# Substitution energy and maximum gap near the Fermi level across selenium-doped crystals that contain oxygen

For 17 selenium-doped crystals that contain oxygen, I ran r2SCAN calculations in VASP 6.6.1 and collected the substitution energy and maximum gap near the Fermi level in the table below.

| crystal | crystal structure | defect | substitution energy (eV) | max. gap near the Fermi level (eV) |
|---|---|---|---|---|
| KClO3 | P2_1/m | Se-doped, cell of 40 atoms | -1.489 | 4.60 |
| ZrSO | P4/nmm | Se-doped, cell of 24 atoms | 0.623 | 1.15 |
| Na6BrClO2 | Fm-3m | Se-doped, cell of 40 atoms | 2.126 | 2.73 |
| SrBi2O6 | P-31m | Se-doped, cell of 27 atoms | 2.325 | 0.72 |
| Na3ClO | Pm-3m | Se-doped, cell of 40 atoms | 2.426 | 2.75 |
| CaV2O6 | C2/m | Se-doped, cell of 54 atoms | 3.245 | 1.89 |
| MgO2 | Pa-3 | Se-doped, cell of 48 atoms | 3.470 | 3.46 |
| Y3BiO3 | C2/m | Se-doped, cell of 28 atoms | 3.617 | 0.46 |
| ZnO | rock salt | Se-doped, cell of 54 atoms | 4.451 | 1.12 |
| SrSiO3 | P-1 | Se-doped, cell of 30 atoms | 4.813 | 4.66 |
| GeO2 | P4_2/mnm | Se-doped, cell of 48 atoms | 5.334 | 2.15 |
| AlAgO2 | R-3m | Se-doped, cell of 52 atoms | 5.447 | 1.70 |
| KNbO3 | P4mm | Se-doped, cell of 40 atoms | 5.540 | 1.03 |
| LiNbO3 | R3c | Se-doped, cell of 40 atoms | 7.746 | 1.74 |
| PbTiO3 | P4mm | Se-doped, cell of 40 atoms | 8.488 | 2.47 |
| SiO2 | C2/c | Se-doped, cell of 24 atoms | 9.047 | 4.20 |
| SrTiO3 | I4/mcm | Se-doped, cell of 40 atoms | 9.575 | 1.24 |

In this table the substitution energy and the maximum gap near the Fermi level show no clear relation. Averaged over the 3 entries that contain chlorine, the maximum gap near the Fermi level is 3.36 eV. The remaining crystals average 2.00 eV. Defects are taken as neutral, and atoms removed or added are exchanged with the pure elements.